This table contains 6 crystals of space group I4/mmm. Their density of states near the Fermi level, mean nearest-neighbour distance and formation energy were computed with r2SCAN in VASP.

| crystal | DOS within 0.2 eV of the Fermi level (states/eV per atom) | mean nearest-neighbour distance (Å) | formation energy (eV/atom) |
|---|---|---|---|
| ZrTa2N3 | 0.35 | 2.19 | -1.30 |
| TiTa2Mo2C5 | 0.40 | 2.15 | -0.49 |
| Zr2Cu | 0.55 | 2.85 | -0.14 |
| Ni3Sn | 0.90 | 2.59 | -0.11 |
| Al2Mo | 0.86 | 2.68 | -0.11 |
| Ag2PdH4 | 0.03 | 1.85 | 0.16 |

The density of states near the Fermi level ranges from 0.03 states/eV per atom for Ag2PdH4 to 0.90 states/eV per atom for Ni3Sn. A general tendency is observed for the mean nearest-neighbour distance and the density of states near the Fermi level to rise together. The tendency is not followed by Zr2Cu and Ni3Sn. Although the mean nearest-neighbour distance of Zr2Cu is larger (2.85 Å against 2.59 Å), its density of states near the Fermi level is lower than that of Ni3Sn (0.55 states/eV per atom against 0.90 states/eV per atom).